# Point defects in crystals that contain nitrogen: maximum gap near the Fermi level and defect formation energy

Here are 7 point defects in crystals that contain nitrogen. The maximum gap near the Fermi level and defect formation energy in each row come from PBE calculations run in VASP.

\begin{tabular}{lrrrr}
\hline
crystal & crystal structure & defect & max. gap near the Fermi level (eV) & defect formation energy (eV) \\
\hline
Si2GeN4 & Cc & Cu interstitial, cell of 29 atoms & 2.35 & 7.124 \\
Ge2SiN4 & Pm & Ge vacancy (site 1 of 4), cell of 41 atoms & 2.07 & 8.760 \\
Si3Ge3N8 & Imm2 & H interstitial, cell of 29 atoms & 1.91 & 2.804 \\
Al2GaN3 & P6\_3mc & N vacancy (next to 1 Al and 3 Ga), cell of 47 atoms & 1.85 & 3.632 \\
YSc2InN4 & Pmm2 & N vacancy (site 2 of 4), cell of 31 atoms & 0.81 & 2.016 \\
Y3Sc4InN8 & Pm & Y-on-Sc antisite (site 3 of 4), cell of 32 atoms & 0.49 & 0.407 \\
AlGaInN3 & P3m1 & N interstitial, cell of 37 atoms & 0.41 & 3.232 \\
\hline
\end{tabular}

Crystals with a higher defect formation energy mostly have a larger maximum gap near the Fermi level too. The N vacancy in YSc2InN4 and the N interstitial in AlGaInN3 are one counterexample. The defect formation energy of the N interstitial in AlGaInN3 (3.232 eV) is higher than that of the N vacancy in YSc2InN4 (2.016 eV), but the maximum gap near the Fermi level of the N interstitial in AlGaInN3 (0.41 eV) is smaller than that of the N vacancy in YSc2InN4 (0.81 eV). Of the crystals here, 3 contain indium. The maximum gap near the Fermi level averages 0.57 eV among them and 2.04 eV among the rest. The maximum gap near the Fermi level ranges from 0.41 eV for the N interstitial in AlGaInN3 up to 2.35 eV for the Cu interstitial in Si2GeN4.

Neutral defects only, with atoms exchanged with the pure elements.